Density and formation energy for a set of crystals that contain silicon

Below are the density and formation energy for 11 crystals that contain silicon, calculated with AM05 as implemented in SIESTA 5.4.2.

\begin{tabular}{lrr}
\hline
crystal & density (g/cm³) & formation energy (eV/atom) \\
\hline
Pt2Si (P-62m) & 16.18 & -0.7036 \\
TiSi (Cmmm) & 4.47 & -0.6626 \\
ZnSiN2 (R3m) & 4.81 & -0.6613 \\
Ni3Si2 (P-6m2) & 6.64 & -0.5432 \\
Nb3WSi2 (C2) & 9.24 & -0.5427 \\
Co3Ru2Si10 (R-3m) & 5.44 & -0.4784 \\
Co3Si2 (P-6m2) & 6.76 & -0.4363 \\
Si22SnC (Amm2) & 2.63 & 0.0802 \\
Si4GeSn (C222\_1) & 3.67 & 0.0809 \\
Si3PbC4 (P3m1) & 5.75 & 0.4090 \\
WSi2 (fluorite) & 8.05 & 0.4954 \\
\hline
\end{tabular}

There is no obvious connection between the density and the formation energy across these crystals. The formation energy is highest for WSi2, at 0.4954 eV/atom, and lowest for Pt2Si, at -0.7036 eV/atom.